### Minimum direct gaps in a set of crystals of three elements

Below are the minimum direct gaps of 6 crystals of three elements. They were calculated with PBE+D3(BJ). The program was SIESTA. All structures had already been relaxed with LDA. This is a different method from the one used for the values. The column for mean atomic mass needs no calculation. It is taken from the chemical formula.

```
crystal	minimum direct gap (eV)	mean atomic mass (u)
SiGeO4 (Pmn2_1)	3.0	27
Al2GaN3 (P6_3mc)	3.5	28
AlGaO3 (R3c)	4.3	29
GaAlAs2 (P-4m2)	1.4	62
GaIn2P3 (Imm2)	1.2	65
Cd8Se3S5 (Pm)	1.1	81
```

AlGaO3 has the largest minimum direct gap in the table, at 4.3 eV. Cd8Se3S5 has the smallest, at 1.1 eV. Crystals with a higher mean atomic mass mostly have a smaller minimum direct gap. AlGaO3 and SiGeO4 go against this tendency. The mean atomic mass of AlGaO3 is higher, at 29 u against 27 u. Yet its minimum direct gap is larger, at 4.3 eV against 3.0 eV. 3 crystals in the table contain aluminium. Their mean minimum direct gap is 3.1 eV. The mean for the other crystals is 1.8 eV.